The values in the table were not taken from experiment but calculated with r2SCAN+rVV10 in VASP 6.6.1: they gave the maximum atomic spin moment and band gap of 6 crystals that contain sulfur. All crystal structures had been relaxed beforehand with r2SCAN. The column for mean atomic mass did not come from the calculations. It was worked out from the formula.

```
crystal	max. spin moment of an atom (μB)	band gap (eV)	mean atomic mass (u)
BaFe2S4 (I4/m)	3.243	1.2	54
MnSbS2Br (C2/m)	4.481	1.2	64
Ti2Cr2CuAgS8 (Imm2)	2.997	0.0	45
CrAgS2 (R3m)	3.039	1.1	56
Sr2NiSO6 (I4/m)	1.711	0.9	36
LaCrS3 (R-3c)	2.944	0.7	57
```

The largest maximum atomic spin moment in the table belonged to MnSbS2Br, at 4.481 μB, while Sr2NiSO6 had the smallest maximum atomic spin moment, at 1.711 μB. Crystals with a larger maximum atomic spin moment mostly had a larger band gap as well, though the tendency was not strict. This did not hold for Ti2Cr2CuAgS8 and Sr2NiSO6. Although the maximum atomic spin moment was larger for Ti2Cr2CuAgS8 (2.997 μB) than for Sr2NiSO6 (1.711 μB), the band gap of Ti2Cr2CuAgS8 (0.0 eV) was smaller than that of Sr2NiSO6 (0.9 eV). With a maximum atomic spin moment of 2.997 μB, Ti2Cr2CuAgS8 was close to LaCrS3 at 2.944 μB. Their band gaps, however, were clearly apart, at 0.0 eV and 0.7 eV.